## Transverse speed of sound, Poisson's ratio, volume per atom and heat capacity at 300 K across crystals that contain titanium

The following table covers 16 crystals that contain titanium and gives their transverse speed of sound, Poisson's ratio, volume per atom and heat capacity at 300 K as calculated with PBEsol in VASP.

| crystal | structure | transverse speed of sound (km/s) | Poisson's ratio | volume per atom (Å³) | isobaric heat capacity at 300 K (J/(K·mol of atoms)) |
|---|---|---|---|---|---|
| TiAlAg | P6_3/mmc | 3.09 | 0.2897 | 16.143 | 24 |
| Ti3AlB | Pm-3m | 5.13 | 0.1957 | 15.151 | 21 |
| ZrTiNi2Sn2 | P-4m2 | 3.14 | 0.2640 | 17.791 | 24 |
| Ti2CN | P4/mmm | 6.31 | 0.2045 | 9.582 | 18 |
| Ti3NbH8 | Pm-3m | 1.39 | 0.4721 | 7.162 | 9 |
| TiGa3N4 | Pm-3m | 4.11 | 0.2835 | 9.618 | 21 |
| Ti2TaC2N | P-3m1 | 4.97 | 0.2118 | 10.093 | 18 |
| TiGaN2 | P4/mmm | 4.70 | 0.2560 | 9.577 | 20 |
| ScTi3N4 | Pm-3m | 6.12 | 0.2129 | 9.715 | 19 |
| TiSi | Cmcm | 4.72 | 0.2410 | 14.511 | 21 |
| Ti2O3 | R-3c | 4.37 | 0.3302 | 10.201 | 20 |
| TiNb3H8 | Pm-3m | 3.49 | 0.3179 | 7.497 | 9 |
| Ti2FeRe | P4/mmm | 3.14 | 0.3041 | 13.674 | 23 |
| TiTaRh6 | Fm-3m | 3.58 | 0.2574 | 13.978 | 24 |
| Ti2MoB6 | R-3m | 6.66 | 0.1640 | 8.412 | 15 |
| TiAlN2 | I-42d | 4.51 | 0.3298 | 11.218 | 18 |

At 0.4721, the Poisson's ratio of Ti3NbH8 is the highest in the set. Ti2MoB6 has the lowest, 0.1640. The Poisson's ratio and the transverse speed of sound mostly move in opposite directions across the table. The trend fails for TiAlN2 against ZrTiNi2Sn2: TiAlN2 leads in Poisson's ratio (0.3298 against 0.2640), but its transverse speed of sound is higher (4.51 km/s against 3.14 km/s).